### Computed values of band gaps for crystals that contain zinc

The table lists the band gaps of 17 crystals that contain zinc, calculated with PBE+D4 in CP2K. The structures entering these calculations are those obtained earlier by relaxation with PBE. The mean atomic mass is not a result of the calculations but follows directly from the formula.

```
crystal       structure  mean atomic mass (u)  band gap (eV)
Na2ZnSi2O6         Fdd2                    24          3.849
Zn5Se3S2          I-4m2                    63          1.414
Zn2SeS           P6_3mc                    60          1.349
MgZn5O6            P31m                    37          1.072
Zn3SeS2            C222                    57          0.990
Zn4CdSe5          I-4m2                    77          0.896
MgZn2CdO4          Amm2                    41          0.755
Ba4MgZnAs4         I222                    94          0.720
ZnO         zinc blende                    41          0.619
ZnCdSe2          P6_3mc                    84          0.581
LaZn          CsCl type                   102          0.000
ZnHgTeSe            R3m                   118          0.000
ZnSiBi2             R3m                   128          0.000
Zn2CdHgSe4         P3m1                    95          0.000
ZnHgO2             Cmmm                    74          0.000
ZnHgSe2          P6_3mc                   106          0.000
ZnCdO2            P-4m2                    52          0.000
```

Taking the 4 crystals that contain mercury as a group, their mean band gap is 0.000 eV, against 0.942 eV for all others. In most cases, where the band gap is larger, the mean atomic mass is lower. Compare Ba4MgZnAs4 and ZnCdO2: the first has the larger band gap, 0.720 eV against 0.000 eV, but its mean atomic mass is higher, 94 u against 52 u. Some of these crystals exist only on paper, and calculations of this kind do not reveal which of them can be made.